Calculated band gaps of crystals that contain carbon

Using DD-r2SCANH as implemented in VASP, we computed the band gaps of 12 crystals that contain carbon. The table below summarizes these values. The crystal structures used here had been relaxed beforehand with a different method, r2SCAN+D3(BJ). No calculation is needed for the mean atomic mass, which follows from the formula of each crystal.

| crystal | band gap (eV) | mean atomic mass (u) |
|---|---|---|
| LiC2N3 (Cmcm) | 7.085 | 12.16 |
| CuC2N3 (Cmcm) | 4.237 | 21.60 |
| H4C8N (P-1) | 3.000 | 8.78 |
| FeC5O5 (C2/c) | 6.821 | 17.81 |
| AuC2N3 (Cmcm) | 3.937 | 43.84 |
| C5Cl4 (P2_1/c) | 4.177 | 22.43 |
| AgC2N3 (Cmcm) | 5.084 | 28.99 |
| H2C3S2 (P2_1/c) | 3.104 | 14.60 |
| H4C5 (P2_1/c) | 5.153 | 7.12 |
| C5F4 (P2_1/c) | 5.875 | 15.12 |
| H5C9SClO (P-1) | 2.912 | 11.57 |
| H2C7S6 (P-1) | 2.696 | 18.56 |

Within this table, the mean atomic mass and the band gap show no clear relation to each other. Along CuC2N3 4.237 eV, AgC2N3 5.084 eV, AuC2N3 3.937 eV, in which only one element changes down its group, the band gap follows no steady trend.